## Crystals of space group C2/m: density and volume per atom

This entry gives density and volume per atom for 12 crystals of space group C2/m. The values come from PBE calculations in SIESTA. Mean atomic mass comes from the formula alone, not from the calculations.

```json
[
  {"crystal": "Ga2Pt3Sb2", "mean atomic mass (u)": 138.3, "density (g/cm³)": 11.1, "volume per atom (Å³)": 20.65},
  {"crystal": "In3Au5S4", "mean atomic mass (u)": 121.5, "density (g/cm³)": 7.7, "volume per atom (Å³)": 26.03},
  {"crystal": "Se", "mean atomic mass (u)": 79.0, "density (g/cm³)": 5.5, "volume per atom (Å³)": 23.65},
  {"crystal": "Ta3Nb4C7", "mean atomic mass (u)": 71.3, "density (g/cm³)": 10.5, "volume per atom (Å³)": 11.32},
  {"crystal": "TaMo5N6", "mean atomic mass (u)": 62.1, "density (g/cm³)": 10.0, "volume per atom (Å³)": 10.27},
  {"crystal": "Ni2Cu3", "mean atomic mass (u)": 61.6, "density (g/cm³)": 9.0, "volume per atom (Å³)": 11.41},
  {"crystal": "Li2IrO3", "mean atomic mass (u)": 42.3, "density (g/cm³)": 5.2, "volume per atom (Å³)": 13.40},
  {"crystal": "La2V2O9", "mean atomic mass (u)": 40.3, "density (g/cm³)": 4.9, "volume per atom (Å³)": 13.64},
  {"crystal": "MgZnO2", "mean atomic mass (u)": 30.4, "density (g/cm³)": 5.1, "volume per atom (Å³)": 9.95},
  {"crystal": "NaLiNi2O4", "mean atomic mass (u)": 26.4, "density (g/cm³)": 4.6, "volume per atom (Å³)": 9.53},
  {"crystal": "Si3GeO8", "mean atomic mass (u)": 23.7, "density (g/cm³)": 4.6, "volume per atom (Å³)": 8.54},
  {"crystal": "Li3Al2GaO6", "mean atomic mass (u)": 20.0, "density (g/cm³)": 3.8, "volume per atom (Å³)": 8.71}
]
```

In3Au5S4 has the largest volume per atom in the table, 26.03 Å³. Si3GeO8 has the smallest volume per atom, 8.54 Å³. There is a tendency here. Crystals with a higher mean atomic mass usually have a larger volume per atom. Ta3Nb4C7 goes against this: its mean atomic mass is higher than that of La2V2O9 (71.3 u against 40.3 u), yet its volume per atom is smaller (11.32 Å³ against 13.64 Å³).